## Elemental crystals: calculated density of states near the Fermi level, mean nearest-neighbour distance and density

For this numerical experiment the density of states near the Fermi level, mean nearest-neighbour distance and density of 7 elemental crystals were calculated with TPSS, using VASP, and the results are collected in the following table.

```
crystal  structure  DOS within 0.2 eV of the Fermi level (states/eV per atom)  mean nearest-neighbour distance (Å)  density (g/cm³)
Hf             hcp                                                        0.8                                3.110            13.50
Ta             hcp                                                        1.3                                2.892            16.32
Au        P6_3/mmc                                                        0.3                                2.892            18.73
Sn         diamond                                                        0.1                                2.864             5.45
Nb             hcp                                                        1.4                                2.859             8.40
Pt             fcc                                                        1.8                                2.789            21.11
Ge         diamond                                                        0.0                                2.490             5.08
```

On the whole, the density of states near the Fermi level is higher where the density is higher, even if not every pair of crystals follows this pattern. An exception to the trend appears when Au is compared with Nb. The density of Au, 18.73 g/cm³, is higher than that of Nb, 8.40 g/cm³, and still its density of states near the Fermi level is lower, 0.3 states/eV per atom against 1.4 states/eV per atom. At the upper end of the density of states near the Fermi level values stands Pt with 1.8 states/eV per atom, and at the lower end stands Ge with 0.0 states/eV per atom.